# Results for crystals that contain calcium: Poisson's ratio, elastic constant C11 and band gap

I calculated the Poisson's ratio, elastic constant C11 and band gap of 7 crystals that contain calcium with PBEsol, using SIESTA, and the values are collected below.

| crystal | structure | Poisson's ratio | C11 (GPa) | band gap (eV) |
|---|---|---|---|---|
| K2CaH4 | I4/mmm | 0.21 | 46 | 3.2 |
| CaTe | rock salt | 0.24 | 99 | 1.6 |
| CaCuSi | P-62m | 0.26 | 117 | 0.0 |
| Ca3GeN | Pm-3m | 0.22 | 113 | 0.0 |
| CaLiMg2 | P4/mmm | 0.21 | 41 | 0.0 |
| CaB6 | Pm-3m | 0.28 | 436 | 0.0 |
| CaLi4CdSi2 | R-3m | 0.32 | 102 | 0.0 |

The elastic constant C11 and the Poisson's ratio tend to go together: a higher elastic constant C11 mostly comes with a higher Poisson's ratio. An exception to this tendency: CaCuSi has an elastic constant C11 of 117 GPa, above the 102 GPa of CaLi4CdSi2, but its Poisson's ratio (0.26) is lower than that of CaLi4CdSi2 (0.32).